# Formation energy, elastic constant C13 and longitudinal speed of sound across crystals of space group R3m that contain bismuth

I ran SevenNet-0 calculations in SevenNet for 6 crystals of space group R3m that contain bismuth. The table gives their formation energy, elastic constant C13 and longitudinal speed of sound.

| crystal | formation energy (eV/atom) | C13 (GPa) | longitudinal speed of sound (km/s) |
|---|---|---|---|
| Sc2PdPtBi2 | −0.895 | 78.98 | 3.486 |
| NaBiTeSe | −0.658 | 20.18 | 2.789 |
| AlInBiSb | −0.031 | 25.94 | 3.031 |
| La2PdPtBi2 | −1.019 | 56.95 | 3.216 |
| Al2In2BiAs3 | −0.231 | 36.54 | 3.590 |
| Ga6BiPO14 | −1.668 | 76.08 | 5.500 |

Elastic constant C13 and formation energy mostly move in opposite directions. Where the elastic constant C13 is higher, the formation energy is usually lower. Sc2PdPtBi2 is one case that doesn't fit. Its elastic constant C13 of 78.98 GPa is higher than the 56.95 GPa of La2PdPtBi2. Its formation energy of −0.895 eV/atom is higher than the −1.019 eV/atom of La2PdPtBi2. AlInBiSb comes out with the highest formation energy, −0.031 eV/atom. At the other end is Ga6BiPO14, with −1.668 eV/atom.